**Surface energy and work function of films with (11-20) faces**

The table lists the surface energy and work function of 9 films with (11-20) faces. All values were calculated with PBEsol in VASP.

```
crystal           crystal structure   film  surface energy (J/m²)  work function (eV)
ZrHf3N4(11-20)                 R-3m  6.4 Å                   3.05               3.415
CaSi2(11-20)                   R-3m  5.8 Å                   0.90               3.654
TaNbN(11-20)                   P3m1  7.8 Å                   2.97               3.692
CaAlSi(11-20)                 P-6m2  4.2 Å                   1.15               3.824
ZrTi2WC4(11-20)                R-3m  4.7 Å                   3.53               3.976
WN2(11-20)                 P6_3/mmc  5.8 Å                   3.63               4.057
YAuGe(11-20)                 P6_3mc  4.4 Å                   1.39               4.124
B5Sb2AsP2(11-20)                R3m  5.2 Å                   1.37               5.282
CrB2(11-20)                  P6/mmm  5.9 Å                   2.76               5.621
```

Of all the crystals, CrB2(11-20) has the largest work function. It is 5.621 eV. At the other end stands ZrHf3N4(11-20), with 3.415 eV. Sort the crystals by surface energy. The work function then rises and falls without a clear trend. YAuGe(11-20) and B5Sb2AsP2(11-20) have nearly the same surface energy, 1.39 J/m² and 1.37 J/m². Their work function differs clearly: 4.124 eV against 5.282 eV.